Crystals that contain rubidium compared by band gap, density of states near the Fermi level and formation energy

Below are calculated values of band gap, density of states near the Fermi level and formation energy for 10 crystals that contain rubidium. The calculations used PBEsol in VASP 6.6.1. The column of mean atomic mass comes from the formula, not from the calculations.

| crystal | band gap (eV) | DOS within 0.2 eV of the Fermi level (states/eV per atom) | mean atomic mass (u) | formation energy (eV/atom) |
|---|---|---|---|---|
| Rb2CdSnIBr5 (Pmmm) | 0.000 | 0.0 | 93 | -1.26 |
| Rb3Bi2 (C2/c) | 0.000 | 0.9 | 135 | -0.32 |
| Rb2AgPdF6 (Fm-3m) | 0.000 | 0.4 | 50 | -1.90 |
| RbW2O6 (Fm-3m) | 0.000 | 0.1 | 61 | -2.20 |
| Rb2TlWF6 (Fm-3m) | 0.000 | 1.6 | 67 | -2.09 |
| Rb2NbCl6 (Fm-3m) | 0.000 | 0.9 | 53 | -1.68 |
| RbLiAu2 (P4/mmm) | 0.000 | 0.2 | 122 | -0.20 |
| RbTiPBr2 (P-6m2) | 0.000 | 0.3 | 65 | -1.07 |
| RbNdTe2 (R-3m) | 0.000 | 1.7 | 121 | -1.33 |
| Rb2AlTlCl6 (P4/mmm) | 0.000 | 0.1 | 61 | -1.44 |

A higher formation energy usually goes with a higher mean atomic mass here. This is a tendency, not a strict rule. Rb2AlTlCl6 has a higher formation energy than Rb2TlWF6, at -1.44 eV/atom against -2.09 eV/atom. Yet its mean atomic mass is lower, at 61 u against 67 u. Of all entries, RbLiAu2 shows the highest formation energy (-0.20 eV/atom). The lowest formation energy belongs to RbW2O6 (-2.20 eV/atom).

Whether each of these crystals can be made is not shown by the calculations. Some are known only in theory.